## A table of Debye temperature, density, elastic constant C44 and mean nearest-neighbour distance for crystals of four elements

Here we look at 15 crystals of four elements. Their Debye temperature, density, elastic constant C44 and mean nearest-neighbour distance were calculated with MACE-MPA-0, using MACE 0.3.16, and are given in the table.

```
crystal       structure  elastic Debye temperature (K)  density (g/cm³)  C44 (GPa)  mean nearest-neighbour distance (Å)
YSc2Al2N5           R3m                            768              4.6        124                               2.1806
YAlIn2N4         I4/mmm                            536              6.7        114                               2.1702
Th2SbIO2           P4mm                            297              9.5         73                               2.6995
LuScIn2O6         P-3m1                            407              6.6         66                               2.1415
Sr2HfNbO6        P4/mmm                            493              6.5         63                               2.2230
La2GaNi8Cu        P-6m2                            348              8.2         56                               2.5317
Zr4NiPt3Ge4         R3m                            309              9.4         54                               2.6144
NaLuZr2O6         Fm-3m                            481              5.6         44                               2.2372
Li5ZrAs2N        P4/mmm                            454              3.5         40                               2.2732
Sc2Ga4FeGe2      I4/mmm                            342              6.0         35                               2.5708
Al4Ni3Cu3Ag2       P3m1                            281              7.1         34                               2.4806
Al4GeSb2Te        I-42m                            266              4.0         31                               2.5690
GaIn2AsP2          P3m1                            271              4.7         24                               2.5035
Mg3Cd2Te2Se3        R3m                            194              4.2         12                               2.6864
SrZnAl2As          P3m1                            174              4.0          6                               2.6519
```

Most of the time, the crystals whose elastic constant C44 is higher are also the ones whose Debye temperature is higher. This does not hold for Th2SbIO2 and NaLuZr2O6, though: the elastic constant C44 of Th2SbIO2 is higher (73 GPa compared with 44 GPa), yet its Debye temperature is lower than that of NaLuZr2O6 (297 K compared with 481 K). YSc2Al2N5 comes out with the highest elastic constant C44 in the table, 124 GPa, while SrZnAl2As has the lowest, 6 GPa.